For 10 crystals of four elements I ran MACE-MPA-0 calculations in MACE 0.3.16 to get the minimum optical phonon frequency and density. The values are in the table.

```
crystal	structure	min. optical phonon at Γ (cm⁻¹)	density (g/cm³)
LaTiAl2O6	R32	-227	5.367
In4Ni3Cu3Ag2	P3m1	14	9.060
SrY4PbO8	Amm2	22	5.933
Sr3HfSn2O9	P4/mmm	40	6.525
TaAsP4O10	Pc	49	3.703
Hf2CoAuSn2	R3m	75	11.393
La2FeBiO6	R-3	83	7.139
Ti2CoCuSb2	R3m	95	7.287
Sc2Ga5InN8	P-42m	98	5.361
RbLaGe2O6	P4/mmm	111	6.526
```

I get the lowest minimum optical phonon frequency for LaTiAl2O6 (-227 cm⁻¹) and the highest minimum optical phonon frequency for RbLaGe2O6 (111 cm⁻¹). I find no clear relation between the density and the minimum optical phonon frequency in this table. LaTiAl2O6 and Sc2Ga5InN8 have nearly the same density (5.367 g/cm³ and 5.361 g/cm³), but clearly different minimum optical phonon frequencies (-227 cm⁻¹ and 98 cm⁻¹).

Reading the phonon table, keep in mind that I give imaginary frequencies with a minus sign. Each of these means the structure is not stable in the form I computed.